Calculated minimum optical phonon frequency, Young's modulus, density and maximum zone-centre phonon frequency without LO shift for crystals of space group P2

Here are the minimum optical phonon frequency, Young's modulus, density and maximum zone-centre phonon frequency without LO shift I got for 10 crystals of space group P2. All values were calculated in UPET 0.3.1 with PET-OMat-S.

| crystal | min. optical phonon at Γ (cm⁻¹) | Young's modulus (GPa) | density (g/cm³) | max. phonon at Γ, no LO shift (cm⁻¹) |
|---|---|---|---|---|
| CdHgTeS | 17 | 34.10 | 6.93 | 274.2 |
| Na6WSiO8 | 72 | 72.39 | 4.03 | 821.6 |
| Hf2WGeO8 | 63 | 73.13 | 7.19 | 823.2 |
| Ti2Al5Pt | 69 | 102.04 | 5.55 | 354.2 |
| MgHgW2O8 | 79 | 108.52 | 7.85 | 829.9 |
| ZrHf2MoO8 | 107 | 112.66 | 6.59 | 770.2 |
| HfTi2SnO8 | 107 | 123.96 | 5.54 | 775.6 |
| HfMn3Fe3Ge6 | 74 | 204.36 | 8.67 | 335.6 |
| Zr2TiMoSi8 | 158 | 245.06 | 5.02 | 400.7 |
| TaNbMoSi6 | 141 | 321.80 | 6.93 | 411.6 |

In this table the minimum optical phonon frequency and the maximum zone-centre phonon frequency without LO shift showed no clear relation. For the 5 crystals that contain oxygen, the maximum zone-centre phonon frequency without LO shift averaged 804.1 cm⁻¹, compared with 355.3 cm⁻¹ for the remaining ones. In terms of maximum zone-centre phonon frequency without LO shift, MgHgW2O8 was at the top with 829.9 cm⁻¹ and CdHgTeS at the bottom with 274.2 cm⁻¹.